Change in volume per atom and distance to the site's neighbours for point defects in crystals that contain germanium, as calculated

The following table holds 10 point defects in crystals that contain germanium. For each of them the change in volume per atom and distance to the site's neighbours were calculated with rev-vdW-DF2, and the program used was Quantum ESPRESSO.

```
crystal	crystal structure	defect	change in volume (%)	mean distance to neighbours (Å)
Ge8TeSe5S2	Pm	10% P	-1.9	2.45
Ge2BiSbTe5	R3m	25% Cu	-1.5	2.54
Ge2Sb2Te5	P-3m1	25% Sn	-1.0	3.13
GeBi4Te7	P-3m1	Sb-doped, cell of 36 atoms	-0.9	3.18
Ge2SeS	Pmn2_1	12.5% Cl	-0.7	2.77
KNaAl2Ge2	P4mm	25% Si	-0.6	2.58
ScInGe2Te5	P3m1	5% Sb	-0.6	2.77
Ge2As2Te5	P-3m1	In-doped, cell of 36 atoms	0.2	3.04
Ge2SbAsTe5	P3m1	5% I	0.5	3.21
GeSb2Se4	R3m	6.25% I	2.4	3.21
```

On the whole, the distance to the site's neighbours is larger where the change in volume per atom is larger, although this is a tendency and not a strict rule. One exception: KNaAl2Ge2 with 25% Si has a larger change in volume per atom than Ge2Sb2Te5 with 25% Sn (-0.6 % against -1.0 %), while its distance to the site's neighbours is smaller (2.58 Å against 3.13 Å). Compare also ScInGe2Te5 with 5% Sb with Sb-doped GeBi4Te7: with -0.6 % against -0.9 %, the change in volume per atom of ScInGe2Te5 with 5% Sb is larger, and still the distance to the site's neighbours of ScInGe2Te5 with 5% Sb is smaller, at 2.77 Å against 3.18 Å for Sb-doped GeBi4Te7.